For 12 crystals of space group P3m1, SevenNet calculations at the SevenNet-l3i5 level give the volume per atom, Poisson's ratio and Debye temperature shown below.

| crystal | volume per atom (Å³) | Poisson's ratio | elastic Debye temperature (K) |
|---|---|---|---|
| Ga6As5P | 23.225 | 0.2864 | 292.3 |
| Ga2InSbAs2 | 27.620 | 0.2918 | 221.4 |
| ScTaInC | 16.818 | 0.2945 | 340.5 |
| Si2GeSn3 | 28.292 | 0.3042 | 233.5 |
| Si3Ge3Sn2 | 25.088 | 0.3113 | 269.6 |
| Mg2Zn2SeS3 | 22.563 | 0.3415 | 296.3 |
| Co2RhRu | 12.747 | 0.3550 | 395.1 |
| Zn2Hg2SeS3 | 24.366 | 0.3564 | 191.9 |
| Mg4SiSnO8 | 11.664 | 0.3601 | 424.2 |
| ZrHfCO | 12.750 | 0.3619 | 366.7 |
| AgAuSn2 | 23.875 | 0.4075 | 134.1 |
| InAuTeSe | 31.795 | 0.4298 | 104.6 |

The largest volume per atom belongs to InAuTeSe (31.795 Å³), the smallest to Mg4SiSnO8 (11.664 Å³). The volume per atom is mostly smaller where the Debye temperature is higher. Si2GeSn3 and AgAuSn2 break the pattern. The Debye temperature of Si2GeSn3 is higher (233.5 K against 134.1 K), but its volume per atom is larger (28.292 Å³ against 23.875 Å³). Averaged over the 3 crystals that contain selenium, the volume per atom is 26.241 Å³. Over the remaining crystals it is 20.231 Å³.